Computed mean nearest-neighbour distance and surface energy of films that contain tin

This table records the calculated mean nearest-neighbour distance and surface energy for 10 films that contain tin. All calculations were done with PBEsol in GPAW.

\begin{tabular}{lrrrr}
\hline
crystal & crystal structure & film & mean nearest-neighbour distance (Å) & surface energy (J/m²) \\
\hline
Ge3Sn2Te3S2(010) & Cm & 8.3 Å & 2.67 & 0.3 \\
PbSnS2(110) & P4/mmm & 5.9 Å & 2.59 & 0.1 \\
Nb3Sn(111) & Cu3Au type & 7.2 Å & 2.86 & 1.8 \\
Rh2Sn(100) & Pnma & 11.0 Å & 2.61 & 1.7 \\
Sn4Pb2Te3Se3(110) & P2/m & 7.6 Å & 2.82 & 0.4 \\
AuSn(110) & P4/mmm & 4.9 Å & 2.90 & 0.5 \\
NiAuPdSn(11-20) & P3m1 & 8.0 Å & 2.50 & 1.2 \\
SnPb2Se3(100) & I4/mmm & 6.4 Å & 2.93 & 0.5 \\
Mo3Sn(0001) & P6\_3/mmc & 4.7 Å & 2.67 & 1.7 \\
MgSn2O5(001) & Cmcm & 5.1 Å & 1.96 & 1.9 \\
\hline
\end{tabular}

The mean nearest-neighbour distance ranged from 1.96 Å for MgSn2O5(001) to 2.93 Å for SnPb2Se3(100), so these two crystals had the smallest and the largest mean nearest-neighbour distance in the set. Within this set, knowing the mean nearest-neighbour distance of a crystal said little about its surface energy. Although their mean nearest-neighbour distance was almost equal, at 2.59 Å for PbSnS2(110) and 2.61 Å for Rh2Sn(100), the surface energy differed clearly, with 0.1 J/m² for PbSnS2(110) and 1.7 J/m² for Rh2Sn(100).